## Films with (11-20) faces compared by mean nearest-neighbour distance, surface energy and band gap

We calculate the mean nearest-neighbour distance, surface energy and band gap of 16 films with (11-20) faces with PBE, using the unnamed code, and collect the results in the table below.

```
crystal             crystal structure    film  mean nearest-neighbour distance (Å)  surface energy (J/m²)  band gap (eV)
BaSi2(11-20)                CdI2 type   8.2 Å                                 2.76                    0.5          0.000
Hg5Te3Se2(11-20)                  R3m   6.9 Å                                 2.73                    0.1          0.673
Sn2SeS(11-20)                    R-3m   8.4 Å                                 2.70                    0.1          0.947
AlIn4Sb3As2(11-20)                R3m   9.0 Å                                 2.69                    0.4          0.776
CdPbTeS(11-20)                    R3m   4.3 Å                                 2.61                    0.1          2.172
AlInBiAs(11-20)                   R3m  11.2 Å                                 2.59                    0.4          0.381
CaSi2(11-20)                     R-3m   7.8 Å                                 2.53                    0.9          0.000
Al4CoAg(11-20)                   R-3m   8.3 Å                                 2.42                    1.2          0.000
AlGa2AsP2(11-20)                 P3m1   7.9 Å                                 2.37                    0.7          1.243
MgZn3Se2S2(11-20)                P3m1   6.0 Å                                 2.37                    0.4          2.406
YNbBe2Si2(11-20)                P-3m1   3.7 Å                                 2.36                    1.9          0.000
TiNb3C2N2(11-20)                P-6m2   7.6 Å                                 2.09                    2.9          0.000
HfVWC3(11-20)                    P3m1   4.7 Å                                 2.08                    3.0          0.000
TiNb3N4(11-20)                  P-6m2   4.4 Å                                 2.07                    2.7          0.000
Si3SnC2(11-20)                   P3m1   5.3 Å                                 1.95                    0.7          0.000
AlBN2(11-20)                     P3m1   4.3 Å                                 1.61                    1.3          1.550
```

The mean nearest-neighbour distance and the surface energy run in opposite directions, with a larger mean nearest-neighbour distance generally going with a lower surface energy. The tendency does not hold for BaSi2(11-20) and CdPbTeS(11-20). With a mean nearest-neighbour distance of 2.76 Å, BaSi2(11-20) exceeds CdPbTeS(11-20) (2.61 Å) in this respect, but its surface energy of 0.5 J/m² is higher than that of CdPbTeS(11-20), which is 0.1 J/m².

The surface energy separates MgZn3Se2S2(11-20) (0.4 J/m²) clearly from YNbBe2Si2(11-20) (1.9 J/m²), even though their values of mean nearest-neighbour distance are nearly equal at 2.37 Å and 2.36 Å. Of all crystals listed, BaSi2(11-20) shows the largest mean nearest-neighbour distance, at 2.76 Å, while AlBN2(11-20) shows the smallest, at 1.61 Å.